This table holds 7 crystals of space group R3m. The bulk modulus and elastic constant C11 shown for each were calculated with MACE-MPA-0 in MACE 0.3.16.

| crystal | bulk modulus (GPa) | C11 (GPa) |
|---|---|---|
| In4CdAs4Te | 48.3 | 77.5 |
| AlNi2AuSb2 | 97.9 | 135.0 |
| V2MnCoAs2 | 176.2 | 245.9 |
| V2MnCoSb2 | 150.0 | 205.2 |
| V2MnCoP2 | 215.5 | 294.6 |
| MgHg4S5 | 48.7 | 71.1 |
| Zr2Hf2C3N | 269.1 | 522.4 |

Of all entries, Zr2Hf2C3N has the highest bulk modulus, at 269.1 GPa, and In4CdAs4Te the lowest, at 48.3 GPa. As a rule, where the elastic constant C11 is higher, the bulk modulus is higher too.

Not every pair fits. The bulk modulus of In4CdAs4Te is lower than that of MgHg4S5 (48.3 GPa against 48.7 GPa), although the elastic constant C11 of In4CdAs4Te is higher (77.5 GPa against 71.1 GPa). I find a steady decrease in the bulk modulus along V2MnCoP2 215.5 GPa, V2MnCoAs2 176.2 GPa, V2MnCoSb2 150.0 GPa, a series in which just one element moves down a group.